Using the unnamed code at the r2SCAN level, we obtain the surface energy and band gap for 8 films with (11-20) faces. The table below summarizes them.

| crystal | crystal structure | film | surface energy (J/m²) | band gap (eV) |
|---|---|---|---|---|
| ZnCu(11-20) | R-3m | 3.9 Å | 1.469 | 0.000 |
| AlGa3InP5(11-20) | R3m | 5.9 Å | 0.906 | 0.812 |
| NbSi2(11-20) | P6_422 | 4.0 Å | 2.099 | 0.000 |
| Zn4HgTe2Se3(11-20) | R3m | 6.2 Å | 0.266 | 1.872 |
| MgZnO2(11-20) | R-3m | 6.0 Å | 2.015 | 1.386 |
| Be3CdSeS3(11-20) | R3m | 3.6 Å | 0.196 | 3.645 |
| CsIBr2(11-20) | R-3m | 9.6 Å | 0.089 | 1.988 |
| YNbBe2Si2(11-20) | P-3m1 | 3.7 Å | 2.032 | 0.000 |

For the surface energy, NbSi2(11-20) marks the upper end of the table at 2.099 J/m², and CsIBr2(11-20) marks the lower end at 0.089 J/m². As a rule, though not without exception, the crystals with the larger band gap show the lower surface energy. Compare MgZnO2(11-20) with ZnCu(11-20). The band gap of MgZnO2(11-20) is larger (1.386 eV against 0.000 eV), while its surface energy is higher (2.015 J/m² against 1.469 J/m²).